For 7 crystals that contain zirconium, the table lists the density of states near the Fermi level and net spin moment per atom as computed with TPSS. I ran all calculations in VASP 6.6.1. Before these calculations, I relaxed the crystal structures with a different method, PBEsol.

| crystal | structure | DOS within 0.2 eV of the Fermi level (states/eV per atom) | net moment per atom (μB) |
|---|---|---|---|
| La2ZrCoO6 | P4/mmm | 0.11 | 0.094 |
| ZrRuPb2O6 | I4mm | 0.27 | 0.200 |
| ZrFeH2 | Cmmm | 0.59 | 0.229 |
| Zr2VN3 | Immm | 0.39 | 0.244 |
| ZrHfVN3 | Imm2 | 0.36 | 0.246 |
| SrZrFe2O6 | P4/mmm | 0.53 | 0.251 |
| ZrHf2Cr2N5 | R3m | 0.25 | 0.477 |

Within this table, the net spin moment per atom and the density of states near the Fermi level appear to be unrelated. In terms of density of states near the Fermi level, ZrFeH2 (0.59 states/eV per atom) and La2ZrCoO6 (0.11 states/eV per atom) mark the two ends of the set.